Listed below are 8 films with (10-10) faces together with their surface energy, mean nearest-neighbour distance and minimum direct gap, as calculated with PBE using VASP 6.6.1.

```
crystal            crystal structure    film  surface energy (J/m²)  mean nearest-neighbour distance (Å)  minimum direct gap (eV)
Na2LiF3(10-10)                 P-3m1   5.5 Å                    0.5                                2.022                      5.8
Mg3Te2Se(10-10)               P6_3mc   7.8 Å                    0.3                                2.645                      2.2
MgCdSe2(10-10)                P6_3mc   3.7 Å                    0.3                                2.538                      2.2
ZnSe(10-10)                 wurtzite   7.0 Å                    0.3                                2.406                      1.8
Zn3Si2GeN6(10-10)               P31m   4.7 Å                    1.3                                1.778                      1.0
InP(10-10)                  wurtzite  10.9 Å                    0.5                                2.537                      1.0
InAs(10-10)                 wurtzite   7.6 Å                    0.4                                2.635                      0.8
TiSiC2(10-10)                 P6_3mc   5.5 Å                    1.7                                1.862                      0.6
```

- Averaged over the 3 crystals that contain selenium, the surface energy is 0.3 J/m². For the remaining crystals the mean is 0.9 J/m².
- The surface energy and the mean nearest-neighbour distance tend to move in opposite directions: where the surface energy is higher, the mean nearest-neighbour distance is mostly smaller.
- The comparison of InAs(10-10) with ZnSe(10-10) departs from the trend: the surface energy is 0.4 J/m² for InAs(10-10) and 0.3 J/m² for ZnSe(10-10), but the mean nearest-neighbour distance is 2.635 Å and 2.406 Å, so InAs(10-10) has the larger value.